Below are 7 crystals of space group C2/m that contain carbon. Their mean nearest-neighbour distance and density were calculated with r2SCAN. The program was VASP. The mean atomic mass comes from the formula alone. No calculation was needed for it.

```
crystal    mean nearest-neighbour distance (Å)  density (g/cm³)  mean atomic mass (u)
Ti2CN                                    2.124            5.141                  30.4
Zr2CN                                    2.309            6.878                  52.1
TaNb5C2N4                                2.184            9.183                  60.5
ZrHfCN                                   2.288           10.003                  73.9
Hf6Al2CN                                 2.374           11.331                 115.1
Hf6TaNbC8                                2.282           12.369                  90.1
Hf2CN                                    2.271           13.286                  95.7
```

No crystal in the table has a density above that of Hf2CN, which is 13.286 g/cm³. No crystal has one below that of Ti2CN, which is 5.141 g/cm³. Crystals with a higher mean atomic mass mostly have a higher density as well. Not every pair follows the trend. For Hf6Al2CN, the mean atomic mass is 115.1 u and the density is 11.331 g/cm³. For Hf6TaNbC8, they are 90.1 u and 12.369 g/cm³. So Hf6Al2CN has the higher mean atomic mass but the lower density. Hf6Al2CN is less dense than Hf6TaNbC8 even with heavier atoms. Density is the mean atomic mass divided by the volume per atom. The volume per atom is 16.9 Å³ for Hf6Al2CN and 12.1 Å³ for Hf6TaNbC8. The volume difference is what makes Hf6Al2CN less dense. 4 crystals in the table contain hafnium. Their mean density is 11.747 g/cm³. The mean for the others is 7.067 g/cm³.